## Table of minimum optical phonon frequency, maximum zone-centre phonon frequency without LO shift and mean nearest-neighbour distance for crystals that contain barium

The following 17 crystals that contain barium were calculated with PET-OMAD-S. The program was UPET. The table shows their minimum optical phonon frequency, maximum zone-centre phonon frequency without LO shift and mean nearest-neighbour distance.

| crystal | structure | min. optical phonon at Γ (cm⁻¹) | max. phonon at Γ, no LO shift (cm⁻¹) | mean nearest-neighbour distance (Å) |
|---|---|---|---|---|
| BaLaBi | Imm2 | 20 | 101.18 | 3.4496 |
| BaTe2 | I4/mcm | -31 | 171.22 | 3.0517 |
| Ba3Se2S | Immm | 66 | 172.39 | 3.2180 |
| BaSrCd10 | P6/mmm | 38 | 175.88 | 3.0221 |
| BaTiAg2Sb4 | P4mm | 33 | 198.67 | 2.9327 |
| BaSrGa10 | P6/mmm | 39 | 207.31 | 2.8244 |
| BaF2 | fluorite | 175 | 235.96 | 2.6661 |
| BaHfInGe2 | Cmmm | 30 | 239.35 | 2.8061 |
| BaNiSe3 | P6_3/mmc | 36 | 253.08 | 2.5882 |
| BaAlGa | P-6m2 | 82 | 260.21 | 2.9132 |
| Ba2ZrTiSe6 | P-3m1 | -37 | 317.99 | 2.7533 |
| Ba3Lu2S6 | I4/mmm | 24 | 349.32 | 2.6697 |
| BaTiO3 | Amm2 | -72 | 515.26 | 2.0604 |
| Ba2LaNbO6 | C2/m | 63 | 725.17 | 2.1671 |
| Ba2HfTiO6 | Fm-3m | 117 | 771.05 | 2.1689 |
| Ba2YTaO6 | Fm-3m | -89 | 805.51 | 2.2113 |
| Ba2Nb2O7 | C2/m | 59 | 870.26 | 1.9883 |

The maximum zone-centre phonon frequency without LO shift and the mean nearest-neighbour distance tend to move in opposite directions. Where the maximum zone-centre phonon frequency without LO shift is higher, the mean nearest-neighbour distance is mostly smaller. Compare BaAlGa and BaF2. The maximum zone-centre phonon frequency without LO shift of BaAlGa is higher, at 260.21 cm⁻¹ against 235.96 cm⁻¹. Yet its mean nearest-neighbour distance is larger: 2.9132 Å against 2.6661 Å. The mean nearest-neighbour distance reaches its maximum for BaLaBi and its minimum for Ba2Nb2O7. The two values are 3.4496 Å and 1.9883 Å. Negative values in this phonon table should be read as imaginary frequencies. Where such a frequency appears, the structure is not stable in the form given.